Tellurium vacancies in crystals that contain tellurium: defect formation energy, outward shift of the neighbours, maximum shift of a host atom and density of states near the Fermi level

Using VASP with r2SCAN, defect formation energy, outward shift of the neighbours, maximum shift of a host atom and density of states near the Fermi level were computed for 12 tellurium vacancies in crystals that contain tellurium, and these values make up the table below.

```
crystal    crystal structure                                                defect  defect formation energy (eV)  mean outward shift of neighbours (Å)  max. shift of a host atom (Å)  DOS within 0.4 eV of the Fermi level (states/eV per atom)
GaInTe2                 R-3m                          Te vacancy, cell of 27 atoms                         1.639                                 -0.29                          0.770                                                        0.4
CdSnTeSe                 R3m                          Te vacancy, cell of 27 atoms                         1.805                                 -0.15                          0.507                                                        0.1
GeSb2Te4                R-3m  Te vacancy (next to 3 Sb and 3 Te), cell of 27 atoms                         0.434                                 -0.10                          0.484                                                        0.5
In2TeSe                 R-3m                          Te vacancy, cell of 27 atoms                         1.216                                 -0.36                          0.394                                                        0.3
RuTe2                   Pa-3                          Te vacancy, cell of 23 atoms                         3.718                                  0.00                          0.357                                                        0.3
RhTe2                   Pa-3                          Te vacancy, cell of 23 atoms                         1.746                                  0.01                          0.309                                                        0.6
AgSbTe2                 R-3m                          Te vacancy, cell of 27 atoms                         1.672                                 -0.14                          0.302                                                        0.2
GaIn2Te3                Immm            Te vacancy (site 1 of 2), cell of 29 atoms                         1.804                                  0.15                          0.289                                                        0.4
ScTe                P6_3/mmc            Te vacancy (site 2 of 2), cell of 31 atoms                         3.848                                 -0.25                          0.258                                                        0.7
Ti5Te4                  I4/m                          Te vacancy, cell of 26 atoms                         2.169                                  0.02                          0.142                                                        0.9
ReMoTe2S2               Imm2  Te vacancy (next to 1 Mo and 2 Re), cell of 23 atoms                         2.131                                  0.06                          0.110                                                        0.4
Nb3Te4                P6_3/m            Te vacancy (6-fold site), cell of 27 atoms                         1.932                                  0.03                          0.082                                                        0.4
```

Of all entries, the Te vacancy in GaInTe2 shows the largest maximum shift of a host atom (0.770 Å), while the Te vacancy in Nb3Te4 shows the smallest (0.082 Å). Outward shift of the neighbours and maximum shift of a host atom tend to move in opposite directions here, a larger outward shift of the neighbours mostly coming with a smaller maximum shift of a host atom.

Compare the Te vacancy in RuTe2 with the Te vacancy in ScTe. With 0.00 Å against -0.25 Å, the Te vacancy in RuTe2 has the larger outward shift of the neighbours, and still its maximum shift of a host atom is larger: 0.357 Å against 0.258 Å. Another exception appears with the Te vacancy in CdSnTeSe and the Te vacancy in In2TeSe: the Te vacancy in CdSnTeSe has the larger outward shift of the neighbours (-0.15 Å against -0.36 Å), yet its maximum shift of a host atom is larger than that of the Te vacancy in In2TeSe (0.507 Å against 0.394 Å). The 3 crystals that contain indium have a mean maximum shift of a host atom of 0.484 Å. The others average 0.283 Å. Here the defects carry no charge, and the energies assume atoms are exchanged with the pure elements.